Maximum atomic spin moment and maximum gap near the Fermi level for a set of point defects in crystals that contain sulfur

Below are maximum atomic spin moment and maximum gap near the Fermi level for 9 point defects in crystals that contain sulfur, as obtained from calculations with HSE03 in VASP 6.6.1. Structures used here come from an earlier relaxation with PBE+D3(BJ).

```
crystal   crystal structure                                                                defect  max. spin moment of an atom (μB)  max. gap near the Fermi level (eV)
Hf2TiS6                C2/m                                             V-doped, cell of 36 atoms                              1.06                                0.52
LiH3CS3              Pna2_1                             H vacancy (site 3 of 3), cell of 63 atoms                              0.29                                1.82
W2SeS3                  R3m                                            Cl-doped, cell of 24 atoms                              0.27                                0.56
MoS2               P6_3/mmc    Bi-doped, +1% biaxial strain in the (0001) plane, cell of 24 atoms                              0.25                                0.23
Sn4Se3S5                 Cm                                             P-doped, cell of 24 atoms                              0.25                                0.41
Al4Se3S                P3m1                                            As-doped, cell of 32 atoms                              0.21                                1.06
WSeS                  P-3m1                                            Cl-doped, cell of 24 atoms                              0.21                                0.69
WMoS4                 P-6m2                                            Cl-doped, cell of 24 atoms                              0.19                                0.75
SnSeS                  P3m1  P-doped, +0.75% biaxial strain in the (0001) plane, cell of 27 atoms                              0.14                                0.66
```

The largest maximum atomic spin moment in the table belongs to V-doped Hf2TiS6 (1.06 μB), the smallest to P-doped SnSeS (0.14 μB). Sorting the entries by maximum gap near the Fermi level does not produce any clear trend in maximum atomic spin moment.